**Crystals of space group I-42m, lattice parameters a**

The numbers in this table are calculated, not measured: lattice parameters a for 9 crystals of space group I-42m, from CHGNet 0.3.0 runs in the chgnet package. The mean atomic mass doesn't depend on the calculations at all. It follows from the formula.

```
crystal     a (Å)  mean atomic mass (u)
Al4CN2O      4.43                  20.5
KScTi2O6     5.38                  27.6
LaAl2FeO6    5.27                  34.5
LaLuAl2O6    5.28                  46.4
Zr3HfO8      5.14                  48.3
AlGa2InP4    5.57                  50.6
CdCu2SnS4    5.65                  60.8
CdCu2SnSe4   5.87                  84.3
CdCu2SnTe4   6.25                 108.6
```

The lattice parameter a of CdCu2SnTe4 is largest in the table at 6.25 Å, while that of Al4CN2O is smallest at 4.43 Å. Lattice parameter a and mean atomic mass tend to go up together here: where the lattice parameter a is larger, the mean atomic mass is mostly higher as well.

KScTi2O6 and Zr3HfO8 don't fit this. The lattice parameter a of KScTi2O6 is larger (5.38 Å vs. 5.14 Å), but its mean atomic mass of 27.6 u is lower than the 48.3 u of Zr3HfO8. Splitting the table: the 3 crystals that contain cadmium average 5.92 Å in lattice parameter a, the rest 5.18 Å. In the series CdCu2SnS4 5.65 Å, CdCu2SnSe4 5.87 Å, CdCu2SnTe4 6.25 Å, one element moves down its group and the lattice parameter a increases at every step.